For 9 crystals that contain aluminium, density, formation energy, density of states near the Fermi level and volume per atom were computed using PBEsol in VASP, and the results are collected below.

```
crystal	density (g/cm³)	formation energy (eV/atom)	DOS within 0.2 eV of the Fermi level (states/eV per atom)	volume per atom (Å³)
AlCd7 (P4/mmm)	8.18	0.057	0.341	20.65
AlNiRuW (F-43m)	11.64	0.047	0.737	13.22
TaNbAl6 (P-6m2)	5.74	-0.196	0.474	15.75
TiAl3Co3W (P-4m2)	7.88	-0.203	1.005	12.89
Al4CuRu (R-3m)	4.65	-0.241	0.374	16.22
Al2CoCu (Pmc2_1)	5.94	-0.336	0.428	12.33
Al2CuIr (P4mm)	9.42	-0.413	0.428	13.66
Al4CoNi3 (Im-3m)	6.12	-0.654	0.571	11.64
AlIn2RuO6 (R-3)	7.06	-1.702	0.404	10.67
```

Between AlIn2RuO6 (10.67 Å³) and AlCd7 (20.65 Å³) lies the whole spread of volume per atom in this table. Sorting by formation energy puts the crystals roughly, but not strictly, in order of rising volume per atom. Compare AlNiRuW with Al4CuRu. The formation energy of AlNiRuW is 0.047 eV/atom, that of Al4CuRu −0.241 eV/atom, and yet the volume per atom of AlNiRuW (13.22 Å³) is smaller than that of Al4CuRu (16.22 Å³).